### Gap between filled and empty levels and maximum atomic spin moment of point defects in crystals that contain hafnium

Here you will find 10 point defects in crystals that contain hafnium, each with its gap between filled and empty levels and maximum atomic spin moment. None of these values are measured. They come from r2SCAN calculations run in GPAW 26.7.0.

| crystal | crystal structure | defect | gap between filled and empty levels (eV) | max. spin moment of an atom (μB) |
|---|---|---|---|---|
| ZrHf3O8 | P-42m | Hf vacancy (site 2 of 2), cell of 23 atoms | 1.0 | 0.5 |
| HfSn3O8 | Pmmm | V-doped, cell of 24 atoms | 0.9 | 1.0 |
| ZrHfO4 | Pc | La-doped, cell of 24 atoms | 0.7 | 0.4 |
| HfO2 | Pca2_1 | La-doped, cell of 24 atoms | 0.5 | 0.3 |
| HfSn3S8 | R-3m | Sb-doped, cell of 48 atoms | 0.3 | 0.2 |
| HfSiC2 | P3m1 | As-doped, cell of 32 atoms | 0.1 | 0.1 |
| HfSiO4 | I4_1/amd | 25% Al | 0.0 | 0.1 |
| HfS2 | I-42d | Al-doped, cell of 30 atoms | 0.0 | 0.1 |
| Zr3HfO8 | Amm2 | Y-doped, cell of 24 atoms | 0.0 | 0.1 |
| ZrHfSe4 | – | Zr vacancy, sheet, cell of 23 atoms | 0.0 | 0.2 |

As a rule, the maximum atomic spin moment is larger where the gap between filled and empty levels is larger. This is a tendency, not a strict law. Compare As-doped HfSiC2 with the Zr vacancy in ZrHfSe4. Although As-doped HfSiC2 has the larger gap between filled and empty levels (0.1 eV, against 0.0 eV), its maximum atomic spin moment of 0.1 μB is smaller than the 0.2 μB of the Zr vacancy in ZrHfSe4.